**Calculated band gap and density for crystals that contain gallium**

Each row of the table is one of 8 crystals that contain gallium, and the columns give the band gap and density. These numbers were not measured but calculated, with r2SCAN in VASP 6.6.1.

| crystal | band gap (eV) | density (g/cm³) |
|---|---|---|
| Ga2TeS2 (I4_1md) | 2.469 | 4.234 |
| AlGa4As5 (Imm2) | 1.232 | 4.961 |
| Al3Ga3Sb4As2 (Pm) | 0.187 | 4.739 |
| GaInTe2 (R-3m) | 0.000 | 6.566 |
| Ga2GeTe4 (I-4m2) | 0.000 | 6.245 |
| Ga5BSb2N4 (P3m1) | 0.000 | 5.920 |
| Al2GaAs3 (P-3m1) | 0.000 | 5.224 |
| Ga2In2Sb3As (R3m) | 0.000 | 5.536 |

Of all the crystals in the table, GaInTe2 has the highest density, at 6.566 g/cm³, and Ga2TeS2 has the lowest density, at 4.234 g/cm³. Comparing any two crystals in the table, the one with the higher density will usually have the smaller band gap. This is a general pattern rather than a rule without exceptions. AlGa4As5 does not follow this pattern. Its density of 4.961 g/cm³ is higher than the 4.739 g/cm³ of Al3Ga3Sb4As2, yet its band gap, 1.232 eV, is larger than that of Al3Ga3Sb4As2 (0.187 eV). We can split the table into two groups. The 3 crystals that contain aluminium have an average density of 4.975 g/cm³, and the other crystals average 5.700 g/cm³.